**Results for crystals that contain magnesium: minimum direct gaps**

The following table holds calculated values of the minimum direct gaps for 11 crystals that contain magnesium. The calculations were done with PBEsol in GPAW 26.7.0. The crystal structures had been relaxed with r2SCAN before these calculations were made. No calculation was needed for the mean atomic mass, since it follows from the formula.

| crystal | structure | mean atomic mass (u) | minimum direct gap (eV) |
|---|---|---|---|
| Mg3Zn2CdS6 | Pm | 42.37 | 2.05 |
| LiMgN | half-Heusler | 15.08 | 2.42 |
| MgZnO2 | P3m1 | 30.42 | 1.67 |
| Mg3Zn2CdTe6 | Pm | 90.14 | 1.19 |
| MgSiO3 | R3c | 20.08 | 5.43 |
| MgBe2N2 | P-3m1 | 14.07 | 5.07 |
| MgCd2SeS2 | Imm2 | 65.37 | 1.41 |
| MgPb2Te2Se | I4mm | 128.81 | 0.89 |
| Mg3ZnTe4 | Cmmm | 81.09 | 0.51 |
| MgAg2HgAs2S6 | P1 | 65.24 | 1.46 |
| MgSiSb2O8 | Amm2 | 35.33 | 1.15 |

Of all crystals listed, MgSiO3 has the largest minimum direct gap, at 5.43 eV, and Mg3ZnTe4 the smallest, at 0.51 eV. A tendency can be seen for the mean atomic mass to be lower where the minimum direct gap is larger. This does not hold for MgCd2SeS2 and MgSiSb2O8. The minimum direct gap of MgCd2SeS2 is larger (1.41 eV against 1.15 eV), but its mean atomic mass is higher, at 65.37 u against 35.33 u. The 3 crystals that contain tellurium have a mean minimum direct gap of 0.86 eV, and the others one of 2.58 eV.